**Crystals of three elements: calculated density of states near the Fermi level and Fermi velocity**

For 19 crystals of three elements, the density of states near the Fermi level and Fermi velocity were computed with PBE. The program used was CP2K 2026.2. The table summarises the results. Before these calculations were made, the structures were relaxed with PBEsol. Only the mean atomic mass is not a calculated quantity here, as it follows from the formula.

```
crystal            DOS within 0.2 eV of the Fermi level (states/eV per atom)  mean Fermi velocity (×10⁵ m/s)  mean atomic mass (u)
Fe2PdPt (I4/mmm)                                                       0.624                             4.5                103.30
CoCuAg (P3m1)                                                          0.766                             4.1                 76.78
HfWN2 (P-6m2)                                                          0.168                             2.7                 97.59
NiCuRu (P3m1)                                                          1.134                             3.1                 74.44
Cs2NF (Imm2)                                                           1.342                             1.8                 74.71
TiNiSi2 (P4/mmm)                                                       0.485                             4.1                 40.68
NbRuMo (P3m1)                                                          1.197                             3.9                 96.64
HfWC (P3m1)                                                            0.307                             2.2                124.78
LaZnGa (P-6m2)                                                         0.870                             3.4                 91.34
RuWGe2 (Heusler)                                                       1.093                             3.6                107.54
LaGaIn (P-6m2)                                                         0.516                             5.5                107.82
VMoN2 (R-3m)                                                           0.818                             3.9                 43.73
Nb2VRe (P2/m)                                                          0.731                             5.2                105.74
NiAg2Sn (Heusler)                                                      0.506                             6.4                 98.29
ScGa2Mo (Pmm2)                                                         0.689                             3.2                 70.09
LaGaCd (P-6m2)                                                         0.783                             3.9                107.01
CoCuPt (P3m1)                                                          0.896                             3.8                105.85
NbRuGe2 (I-4m2)                                                        0.747                             4.0                 84.81
MnRu2Si (Heusler)                                                      0.565                             3.1                 71.29
```

If we compare Fermi velocity and density of states near the Fermi level, no consistent pattern emerges in this set. The density of states near the Fermi level ranges from 0.168 states/eV per atom for HfWN2 to 1.342 states/eV per atom for Cs2NF. It is useful to divide the table into two groups. For the 3 crystals that contain tungsten, the mean density of states near the Fermi level is 0.523 states/eV per atom. For the other crystals it is 0.792 states/eV per atom.